### Overview of crystals that contain gallium with calculated density, formation energy and mean nearest-neighbour distance

The values in this table come from PET-MAD-S 1.6 calculations in UPET 0.3.1 and cover the density, formation energy and mean nearest-neighbour distance of 12 crystals that contain gallium. We take the mean atomic mass from the formula, not from the calculations.

<table>
<tr><th>crystal</th><th>structure</th><th>mean atomic mass (u)</th><th>density (g/cm³)</th><th>formation energy (eV/atom)</th><th>mean nearest-neighbour distance (Å)</th></tr>
<tr><td>Y3Sc6GaN10</td><td>Amm2</td><td>37.31</td><td>5.018</td><td>-1.88</td><td>2.1927</td></tr>
<tr><td>YGa2</td><td>P6/mmm</td><td>76.12</td><td>6.110</td><td>-0.78</td><td>2.6630</td></tr>
<tr><td>Al4GaSbP4</td><td>Cm</td><td>42.33</td><td>3.193</td><td>-0.55</td><td>2.3993</td></tr>
<tr><td>Ga3AlAs4</td><td>P3m1</td><td>66.98</td><td>4.864</td><td>-0.47</td><td>2.4560</td></tr>
<tr><td>Ga2AsP</td><td>C2</td><td>61.34</td><td>4.740</td><td>-0.47</td><td>2.3909</td></tr>
<tr><td>Ga5As4P</td><td>Imm2</td><td>67.93</td><td>5.063</td><td>-0.46</td><td>2.4197</td></tr>
<tr><td>AlGa2BP4</td><td>Pm</td><td>37.64</td><td>3.470</td><td>-0.40</td><td>2.1764</td></tr>
<tr><td>Ga3Sb2As</td><td>P3m1</td><td>87.94</td><td>5.435</td><td>-0.28</td><td>2.5537</td></tr>
<tr><td>Ga4SbAsP4</td><td>R3m</td><td>59.95</td><td>4.404</td><td>-0.27</td><td>2.3994</td></tr>
<tr><td>GaIn3Sb4</td><td>Pmm2</td><td>112.65</td><td>5.601</td><td>-0.23</td><td>2.7456</td></tr>
<tr><td>AlGa3Bi3P</td><td>Cm</td><td>111.76</td><td>6.422</td><td>-0.08</td><td>2.5644</td></tr>
<tr><td>GaIn4As2N3</td><td>R3m</td><td>72.09</td><td>6.274</td><td>0.00</td><td>2.2286</td></tr>
</table>

Of all entries, GaIn3Sb4 reaches the largest mean nearest-neighbour distance (2.7456 Å), while AlGa2BP4 shows the smallest (2.1764 Å). The table shows a tendency for the mean atomic mass to increase along with the mean nearest-neighbour distance. Counter to this tendency, the mean atomic mass of Ga4SbAsP4 (59.95 u) is lower than that of GaIn4As2N3 (72.09 u), even though the mean nearest-neighbour distance of Ga4SbAsP4 is larger (2.3994 Å vs 2.2286 Å).